This report covers 7 crystals of space group Amm2. Their shear modulus, Debye temperature and Poisson's ratio were obtained from PET-OMat-S calculations carried out in UPET and are given in the following table.

| crystal | shear modulus (GPa) | elastic Debye temperature (K) | Poisson's ratio |
|---|---|---|---|
| In4SbAs3 | 22 | 215 | 0.2854 |
| ZrFe2WO8 | 31 | 341 | 0.2753 |
| Hf2Ni8As3P | 66 | 367 | 0.3348 |
| TiCrH | 73 | 559 | 0.3117 |
| TiNbAl3RhRu4 | 101 | 474 | 0.2858 |
| TaCo4Ir2W | 143 | 426 | 0.2728 |
| CrCoB2 | 158 | 795 | 0.2642 |

In general, the higher the shear modulus, the higher the Debye temperature, with some exceptions. One departure from the trend concerns TaCo4Ir2W and TiCrH. With a shear modulus of 143 GPa, TaCo4Ir2W lies above TiCrH at 73 GPa, but its Debye temperature, 426 K, is lower than that of TiCrH, 559 K. The highest shear modulus in the table belongs to CrCoB2 (158 GPa), the lowest to In4SbAs3 (22 GPa).